## Calculated density and volume per atom for crystals of space group Pm that contain phosphorus

The table lists density and volume per atom for 8 crystals of space group Pm that contain phosphorus, calculated at the PBE level with VASP 6.6.1. The formula alone fixes the mean atomic mass, so this column is not a computed result.

| crystal | density (g/cm³) | volume per atom (Å³) | mean atomic mass (u) |
|---|---|---|---|
| AlIn5As4P2 | 4.86 | 27.419 | 80 |
| GaIn3AsP3 | 4.69 | 25.753 | 73 |
| HfSiGe3SnP8 | 3.84 | 24.422 | 56 |
| Pb3P2N2 | 7.17 | 23.527 | 102 |
| AlGa2InAs2P2 | 4.35 | 23.519 | 62 |
| Al8As7P | 3.45 | 23.189 | 48 |
| Al2GaInP3N | 3.69 | 19.439 | 43 |
| AlGa3B2P6 | 3.51 | 17.507 | 37 |

Where the mean atomic mass is higher, the volume per atom is mostly larger too. Compare Pb3P2N2 with GaIn3AsP3: the mean atomic mass is 102 u against 73 u, while the volume per atom is 23.527 Å³ against 25.753 Å³, so the volume per atom of Pb3P2N2 is smaller despite its higher mean atomic mass. The volume per atom of AlIn5As4P2, 27.419 Å³, is the largest volume per atom listed, while that of AlGa3B2P6, 17.507 Å³, is the smallest volume per atom.